## Calculated elastic constant C12, elastic constant C11, density and elastic constant C13 of crystals that contain sodium

The table reports elastic constant C12, elastic constant C11, density and elastic constant C13 for 10 crystals that contain sodium. These values were not measured but calculated, with MACE-MPA-0 in MACE.

```
crystal     structure  C12 (GPa)  C11 (GPa)  density (g/cm³)  C13 (GPa)
NaLiIr2O6          R3      117.2      254.1            7.949        129
NaAu3Se2        P-3m1       23.3       19.3            7.689         13
KNaAu2         P4/mmm       16.8       22.1            7.010         15
NaLaTi2O6      P4/mmm      100.6      330.7            4.910        130
Na2MnCoAs2      P-4m2       17.9       80.5            4.613         17
Na3Bi2PS6       P-3m1       26.2       87.4            4.328         22
Na5AuSb2         R-3m       20.3       40.9            4.173          9
NaCu3SO           R3m       40.0       48.9            3.853         43
Na2TeO           P31m       15.0       40.4            3.362          9
Na7AgO4          R-3m       30.8       42.5            2.204         25
```

Within this set, the density cannot be inferred from the elastic constant C12, as no clear trend connects the two. The highest density in the table is found for NaLiIr2O6 (7.949 g/cm³), and the lowest density for Na7AgO4 (2.204 g/cm³).